# Films with (010) faces that contain nitrogen: ionisation energy, electron affinity and minimum direct gap

This table lists 14 films with (010) faces that contain nitrogen with their ionisation energy, electron affinity and minimum direct gap. All values were calculated with PBE in CP2K. For the crystal structures, a prior relaxation with PBEsol was used.

| crystal | crystal structure | film | ionisation energy (eV) | electron affinity (eV) | minimum direct gap (eV) |
|---|---|---|---|---|---|
| Sc4AlInN6(010) | C2/m | 14.1 Å | 3.4 | 2.9 | 0.55 |
| YSc3InN5(010) | Imm2 | 6.9 Å | 3.7 | 3.0 | 0.84 |
| Sc3InN4(010) | C2/m | 8.0 Å | 3.8 | 3.3 | 0.46 |
| YSc2In2N5(010) | Immm | 4.7 Å | 4.0 | 3.0 | 1.00 |
| Sc3In2N5(010) | Immm | 4.6 Å | 4.1 | 3.0 | 1.15 |
| ScAlIn2N4(010) | – | 8 Å, N at the surface | 4.9 | 3.6 | 1.23 |
| GaInN2(010) | Pmc2_1 | 17.5 Å | 5.1 | 4.6 | 0.54 |
| Sc5Al5In10Sb4N16(010) | – | 8 Å, Sb at the surface | 5.3 | 4.4 | 0.94 |
| AlGaB2N4(010) | Cm | 5.7 Å | 5.4 | 2.9 | 2.54 |
| Sc5Al5In10As4N16(010) | – | 8 Å, As at the surface | 5.5 | 4.4 | 1.10 |
| SrTaNO2(010) | Pmc2_1 | 23.0 Å | 5.6 | 4.2 | 1.43 |
| Al3Ga2P4N(010) | Cm | 5.6 Å | 5.6 | 4.9 | 0.76 |
| AlGa2N3(010) | Imm2 | 14.2 Å | 5.8 | 3.7 | 2.22 |
| Ge2N2O(010) | Cc | 8.1 Å | 6.6 | 4.9 | 1.79 |

Across the table, a larger electron affinity is mostly found in crystals whose ionisation energy is higher. For AlGaB2N4(010) and Sc3InN4(010) the tendency is reversed: ionisation energy 5.4 eV against 3.8 eV, electron affinity 2.9 eV against 3.3 eV, so AlGaB2N4(010) has the higher ionisation energy but the smaller electron affinity.